Listed here are 8 point defects in crystals that contain niobium with their outward shift of the neighbours and maximum shift of a host atom. I obtained every value from PBE calculations run in CP2K 2026.2.

| crystal | crystal structure | defect | mean outward shift of neighbours (Å) | max. shift of a host atom (Å) |
|---|---|---|---|---|
| TaNbO5 | Amm2 | O vacancy (next to 1 Nb and 1 Ta), +2.4% biaxial strain in the (001) plane, cell of 27 atoms | 0.39 | 0.517 |
| NbS2 | – | Nb vacancy, sheet, cell of 35 atoms | 0.18 | 0.179 |
| NbWS4 | – | S vacancy (next to 2 Nb and 1 W), sheet, cell of 35 atoms | 0.15 | 0.339 |
| NbW2CN2 | P3m1 | W vacancy (next to 3 C and 3 N), cell of 23 atoms | 0.07 | 0.095 |
| NbRe3Te4S4 | R3m | Te vacancy (next to 3 Re), cell of 23 atoms | 0.02 | 0.078 |
| TiNb2Al9 | C2/m | Nb vacancy, cell of 35 atoms | −0.03 | 0.165 |
| Ti3NbSi4 | Pmmm | Si vacancy (site 2 of 2), −1.2% biaxial strain in the (001) plane, cell of 31 atoms | −0.03 | 0.097 |
| NbCr2 | cubic Laves | Nb vacancy, cell of 23 atoms | −0.04 | 0.084 |

The O vacancy in TaNbO5 has the largest outward shift of the neighbours in the table, at 0.39 Å, and the Nb vacancy in NbCr2 the smallest, at −0.04 Å. I see a general tendency for maximum shift of a host atom and outward shift of the neighbours to increase together. The tendency does not hold for the Nb vacancy in TiNb2Al9 and the W vacancy in NbW2CN2. Although the Nb vacancy in TiNb2Al9 has the larger maximum shift of a host atom, 0.165 Å compared with 0.095 Å, its outward shift of the neighbours of −0.03 Å is smaller than the 0.07 Å of the W vacancy in NbW2CN2.